For 12 crystals that contain aluminium I ran PBEsol calculations in the unnamed code. The table gives the resulting minimum optical phonon frequency, maximum zone-centre phonon frequency without LO shift and density.

```
crystal      structure  min. optical phonon at Γ (cm⁻¹)  max. phonon at Γ, no LO shift (cm⁻¹)  density (g/cm³)
LaAl2BiO6          R32                            -83.8                                   734              7.7
AlAgHg2Se4       I-42m                             22.1                                   335              6.7
Al2W4CN          P-3m1                             30.4                                   744             13.2
Sc2AlGa         P4/mmm                             34.0                                   334              4.2
AlCu2AgTe4       I-42m                             45.8                                   304              6.0
AlIn2SbP2         Imm2                             48.9                                   367              4.6
Al3In2P5          Imm2                             60.9                                   438              3.5
Al3InP4           Amm2                             65.3                                   431              3.1
TiAl4Mo           C2/m                            127.9                                   429              4.6
Al3InN4           Amm2                            129.7                                   734              4.5
AlCoAg            I4mm                            139.0                                   313              8.0
LiAl3       Cu3Au type                            214.1                                   368              2.3
```

Of all entries, Al2W4CN has the highest maximum zone-centre phonon frequency without LO shift (744 cm⁻¹) and AlCu2AgTe4 the lowest (304 cm⁻¹). I find no clear relation between the minimum optical phonon frequency and the maximum zone-centre phonon frequency without LO shift in this table. TiAl4Mo and Al3InN4 have nearly the same minimum optical phonon frequency, 127.9 cm⁻¹ and 129.7 cm⁻¹, but clearly different maximum zone-centre phonon frequencies without LO shift: 429 cm⁻¹ and 734 cm⁻¹. Reading the table: a minus sign marks an imaginary frequency. I treat that as a sign that this form of the structure is unstable.